Films with (001) faces: electron affinity, minimum direct gap, mean nearest-neighbour distance and ionisation energy

Using VASP with PBE, we computed the electron affinity, minimum direct gap, mean nearest-neighbour distance and ionisation energy of 12 films with (001) faces. The table gives the values.

```
crystal      crystal structure                     film  electron affinity (eV)  minimum direct gap (eV)  mean nearest-neighbour distance (Å)  ionisation energy (eV)
BaS(001)             rock salt                   16.1 Å                   2.108                     2.13                               3.1570                   4.240
NaSb(001)               P2_1/c                   11.2 Å                   2.685                     0.91                               3.0570                   3.495
PbS(001)             rock salt                    9.0 Å                   3.501                     1.00                               2.9002                   4.504
MgTe(001)                    –  12 Å, Te at the surface                   4.301                     1.02                               2.8792                   5.045
SnSe(001)            rock salt                   12.1 Å                   3.643                     0.51                               2.7674                   4.150
CaO(001)             rock salt                   14.5 Å                   1.136                     2.93                               2.3859                   4.062
SnO2(001)                 Pa-3                   10.3 Å                   6.815                     0.54                               2.0592                   7.345
TaNO(001)               P2_1/c                   10.3 Å                   5.060                     1.87                               1.9769                   6.919
BaWO4(001)              I4_1/a                   12.9 Å                   2.438                     4.48                               1.9658                   6.923
La2SO6(001)               C2/c                   16.1 Å                   1.086                     3.98                               1.8679                   4.916
GeO2(001)                 Pa-3                    9.5 Å                   5.572                     1.97                               1.8157                   7.543
MgSiO3(001)               C2/c                    9.9 Å                   3.173                     3.11                               1.6952                   6.160
```

The mean nearest-neighbour distance was largest for BaS(001) (3.1570 Å) and smallest for MgSiO3(001) (1.6952 Å). There was a general trend in the table for the ionisation energy to be lower when the mean nearest-neighbour distance was larger. An exception to this was found in PbS(001) compared with CaO(001): 2.9002 Å against 2.3859 Å for the mean nearest-neighbour distance, which is larger for PbS(001), but 4.504 eV against 4.062 eV for the ionisation energy, which is higher for PbS(001). SnO2(001) and La2SO6(001) also went against the trend: SnO2(001) had the larger mean nearest-neighbour distance (2.0592 Å against 1.8679 Å), yet its ionisation energy was higher than that of La2SO6(001) (7.345 eV against 4.916 eV).